# Band gaps across crystals that contain bromine

This table gives calculated band gaps for 12 crystals that contain bromine. The calculations used PBE and were run in FLEUR MaX-R8.1. The geometries used here had been relaxed with PBEsol first. Unlike the other columns, the mean atomic mass needs no calculation. The formula gives it.

```json
[
  {"crystal": "K2BrCl", "structure": "R-3m", "mean atomic mass (u)": 48, "band gap (eV)": 4.66},
  {"crystal": "Ni2PBr", "structure": "P-6m2", "mean atomic mass (u)": 57, "band gap (eV)": 0.00},
  {"crystal": "NaAgBr2", "structure": "R-3m", "mean atomic mass (u)": 73, "band gap (eV)": 2.15},
  {"crystal": "Mg2PBr", "structure": "P-6m2", "mean atomic mass (u)": 40, "band gap (eV)": 0.85},
  {"crystal": "AgBr", "structure": "rock salt", "mean atomic mass (u)": 94, "band gap (eV)": 0.66},
  {"crystal": "LaBrCl2", "structure": "Pm", "mean atomic mass (u)": 72, "band gap (eV)": 3.57},
  {"crystal": "Cs2CuAsBr6", "structure": "P4/mmm", "mean atomic mass (u)": 88, "band gap (eV)": 0.00},
  {"crystal": "Fe2AsBr", "structure": "P-6m2", "mean atomic mass (u)": 67, "band gap (eV)": 0.00},
  {"crystal": "Ba4I2BrClF4", "structure": "I4mm", "mean atomic mass (u)": 83, "band gap (eV)": 4.39},
  {"crystal": "BaIBr", "structure": "half-Heusler", "mean atomic mass (u)": 115, "band gap (eV)": 4.15},
  {"crystal": "CsHgBr3", "structure": "P6_3mc", "mean atomic mass (u)": 115, "band gap (eV)": 1.68},
  {"crystal": "LiBr", "structure": "rock salt", "mean atomic mass (u)": 43, "band gap (eV)": 5.15}
]
```

Averaged over the 3 crystals that contain chlorine, the band gap is 4.21 eV. For the others it is 1.63 eV. There is no obvious link between the band gap and the mean atomic mass here.